## Films with (0001) faces compared by work function, surface energy, density of states near the Fermi level and mean nearest-neighbour distance

The table lists the work function, surface energy, density of states near the Fermi level and mean nearest-neighbour distance of 8 films with (0001) faces, calculated with LDA in Quantum ESPRESSO.

```
crystal       crystal structure    film  work function (eV)  surface energy (J/m²)  DOS within 0.2 eV of the Fermi level (states/eV per atom)  mean nearest-neighbour distance (Å)
Ru(0001)                    hcp   8.6 Å                5.41                   3.22                                                      1.171                                2.557
Mo2P2O(0001)               R-3m  12.4 Å                5.04                   1.09                                                      0.783                                2.041
Ru3Mo(0001)            P6_3/mmc   8.6 Å                5.04                   2.93                                                      0.992                                2.528
AlCoW(0001)              P3_112   6.4 Å                4.80                   2.09                                                      0.594                                2.428
Ti(0001)                    hcp  15.8 Å                4.67                   2.25                                                      1.335                                2.733
MnW3(0001)                 R-3m   5.3 Å                4.41                   3.55                                                      0.853                                2.438
LiHg3(0001)            P6_3/mmc   9.4 Å                4.35                   0.62                                                      0.331                                2.929
Ti2O3(0001)                R-3c   9.2 Å                3.45                   2.11                                                      0.972                                1.911
```

The extremes of density of states near the Fermi level are Ti(0001) with 1.335 states/eV per atom and LiHg3(0001) with 0.331 states/eV per atom. The surface energy and the density of states near the Fermi level tend to rise together. The tendency does not hold for MnW3(0001) and Ti(0001). Although MnW3(0001) has the higher surface energy of the two (3.55 J/m², 2.25 J/m²), its density of states near the Fermi level of 0.853 states/eV per atom is lower than the 1.335 states/eV per atom of Ti(0001).